### Table of effective hole mass, band gap and effective electron mass for crystals of three elements

Below are 6 crystals of three elements with their effective hole mass, band gap and effective electron mass. The values come from calculations with vdW-DF-cx, run in SIESTA. The crystal structures were relaxed beforehand with a different method, r2SCAN+D3(BJ).

\begin{tabular}{lrrr}
\hline
crystal & hole mass (mₑ) & band gap (eV) & electron mass (mₑ) \\
\hline
In6Se5S (Cm) & 0.151 & 0.5 & 0.088 \\
GaInS2 (P6\_3mc) & 0.341 & 1.1 & 0.167 \\
Ga3InS4 (P3m1) & 0.425 & 1.4 & 0.188 \\
MgSn5O6 (P4mm) & 1.486 & 0.5 & 0.370 \\
ZrMo2O8 (C2/m) & 2.207 & 2.8 & 0.957 \\
TeH8C13 (P2/c) & 2.319 & 2.1 & 7.518 \\
\hline
\end{tabular}

The largest value of the effective electron mass is 7.518 mₑ, for TeH8C13. The smallest is 0.088 mₑ, for In6Se5S. Sorted by the effective electron mass, the crystals stand in the same order as sorted by the effective hole mass. There is no exception. Mean effective electron mass of the 3 crystals that contain indium: 0.148 mₑ. Mean effective electron mass of the others: 2.948 mₑ.